The table lists mean nearest-neighbour distance and surface energy for 12 films that contain tellurium, calculated with PBE in CP2K 2026.2.

```
crystal	crystal structure	film	mean nearest-neighbour distance (Å)	surface energy (J/m²)
ZnCdTeSe(11-20)	R3m	4.3 Å	2.521	0.19
LuTe(11-20)	NiAs type	10.0 Å	2.952	0.70
GeSnTeS(010)	Cm	8.4 Å	2.625	0.24
Ru2Sb2TeS(100)	P2_1	11.9 Å	2.494	0.92
InTe(001)	rock salt	9.4 Å	3.116	0.22
TlSbTe2(11-20)	R-3m	4.5 Å	2.961	0.14
GeSb2Te4(10-11)	R-3m	7.5 Å	2.867	0.24
Cs2TeCl6(111)	Fm-3m	18.7 Å	2.855	0.06
SrTe(110)	rock salt	9.4 Å	3.230	0.61
SnTe(001)	rock salt	16.0 Å	3.086	0.17
AgInTe2(110)	I-42d	4.6 Å	2.764	0.20
PdTe2(001)	Pa-3	6.6 Å	2.749	0.25
```

The surface energy is highest for Ru2Sb2TeS(100) and lowest for Cs2TeCl6(111), at 0.92 J/m² and 0.06 J/m². This table shows no consistent relation between the surface energy and the mean nearest-neighbour distance.